Crystals of space group Imm2: band gap and effective hole mass

The table below collects the band gap and effective hole mass of 13 crystals of space group Imm2, all of them calculated with PBE in VASP.

| crystal | band gap (eV) | hole mass (mₑ) |
|---|---|---|
| HfTi2SnO8 | 1.788 | 2.1 |
| Sn2Pb4Bi2O13 | 0.892 | 1.8 |
| CaZn6O7 | 0.980 | 1.2 |
| BaTiAl2O6 | 2.083 | 1.2 |
| ZnSiO3 | 2.302 | 1.0 |
| Mg4CdSe4S | 2.162 | 0.5 |
| Zn2BeTeS2 | 1.304 | 0.5 |
| Zn3Cd4S7 | 1.243 | 0.4 |
| Al2Ga2InAs5 | 0.420 | 0.3 |
| Ga3In2P5 | 0.889 | 0.2 |
| AlIn4P5 | 0.837 | 0.2 |
| Mg2ZnCd4HgTe8 | 0.610 | 0.2 |
| Al3In2Sb4As | 0.316 | 0.1 |

The band gaps range from 0.316 eV for Al3In2Sb4As up to 2.302 eV for ZnSiO3. Comparing the effective hole mass with the band gap, one finds that the two mostly rise together, a larger effective hole mass going with a larger band gap in most of the table. Compare Sn2Pb4Bi2O13 and Mg4CdSe4S. Although the effective hole mass of Sn2Pb4Bi2O13 is larger (1.8 mₑ against 0.5 mₑ), its band gap (0.892 eV) is smaller than the 2.162 eV of Mg4CdSe4S. Averaged over the 4 crystals that contain indium, the band gap comes to 0.615 eV, compared with 1.485 eV for the remainder.